**Table of shear modulus, longitudinal speed of sound, bulk modulus and Poisson's ratio for crystals of space group Cm**

So far I have finished 16 crystals of space group Cm. The table shows their shear modulus, longitudinal speed of sound, bulk modulus and Poisson's ratio, all calculated with PET-MAD-S 1.6 in UPET 0.3.1.

```
crystal,shear modulus (GPa),longitudinal speed of sound (km/s),bulk modulus (GPa),Poisson's ratio
BaMgCl2F2,14,4.15,42.03,0.349
MgCd5TeSe5,16,3.56,45.43,0.346
ZnCd3Te2SeS,17,3.56,46.67,0.339
Mg4TeS3,18,5.32,50.89,0.341
Ga4Te2SeS3,21,3.60,29.18,0.210
Zn3HgTeSe3,22,3.64,52.54,0.320
Mg3Zn2CdSe3S3,22,4.75,56.04,0.325
In5Sb2As3,23,3.79,49.94,0.300
GaIn4Sb3P2,26,3.98,50.63,0.284
Al5In2Sb6As,26,4.27,50.03,0.278
Zn4HgSe2S3,27,4.31,64.08,0.315
Ge3Sn2,28,4.02,50.79,0.266
Ga5SbAs4,38,4.56,59.77,0.235
Al5Ga3As4P4,42,5.95,71.52,0.254
Ge9C,49,5.09,75.33,0.231
Si5GeSnC5,121,8.81,172.14,0.215
```

Of the crystals in the table, Si5GeSnC5 has the highest shear modulus (121 GPa) and BaMgCl2F2 the lowest shear modulus (14 GPa). As far as I can see, the bulk modulus tends to follow the shear modulus: where the shear modulus is higher, the bulk modulus is usually higher too. The trend fails for In5Sb2As3 and Mg4TeS3. In5Sb2As3 leads in shear modulus, 23 GPa to 18 GPa, and yet its bulk modulus of 49.94 GPa is lower than the 50.89 GPa of Mg4TeS3. For the 3 entries that contain germanium, I get a mean shear modulus of 66 GPa. The other crystals give a mean of 24 GPa.